## Overview of crystals that contain fluorine with calculated net spin moment per atom, formation energy and band gap on the k-point mesh

The values in this table come from PBE+U calculations in VASP 6.6.1 and cover the net spin moment per atom, formation energy and band gap on the k-point mesh of 11 crystals that contain fluorine. A gap below 0.1 eV counts as zero. The calculations do not produce the mean atomic mass. It comes directly from the chemical formula.

| crystal | structure | net moment per atom (μB) | formation energy (eV/atom) | mean atomic mass (u) | gap on the k-point mesh (eV) |
|---|---|---|---|---|---|
| KV2InF10 | Pmma | 0.00 | −3.08 | 32 | 2.7 |
| Na2MnCuF6 | P4mm | 0.00 | −2.59 | 28 | 0.0 |
| CoSO4F | C2/c | 0.00 | −1.76 | 25 | 0.9 |
| K4CoNi3F12 | Im-3m | 0.05 | −2.67 | 31 | 3.5 |
| NaTi2VF11 | C2/m | 0.20 | −3.51 | 25 | 0.6 |
| Ba2GaCoF9 | P2_1 | 0.23 | −3.42 | 44 | 3.5 |
| Na2CrCoF7 | C2/m | 0.27 | −2.88 | 26 | 2.9 |
| Li2MgMnF7 | Ima2 | 0.36 | −3.20 | 21 | 1.8 |
| HfMnCu2F8 | I-4 | 0.42 | −2.81 | 43 | 0.4 |
| SrMgMnF6 | P-31c | 0.56 | −3.68 | 31 | 4.2 |
| Eu7BrClF12 | P-6 | 2.33 | −3.92 | 67 | 2.4 |

Crystals with a larger net spin moment per atom mostly have a lower formation energy. The tendency does not hold between HfMnCu2F8 and NaTi2VF11: the net spin moment per atom is 0.42 μB for HfMnCu2F8 and 0.20 μB for NaTi2VF11, but the formation energy is −2.81 eV/atom for HfMnCu2F8 and −3.51 eV/atom for NaTi2VF11, so HfMnCu2F8 has the higher formation energy.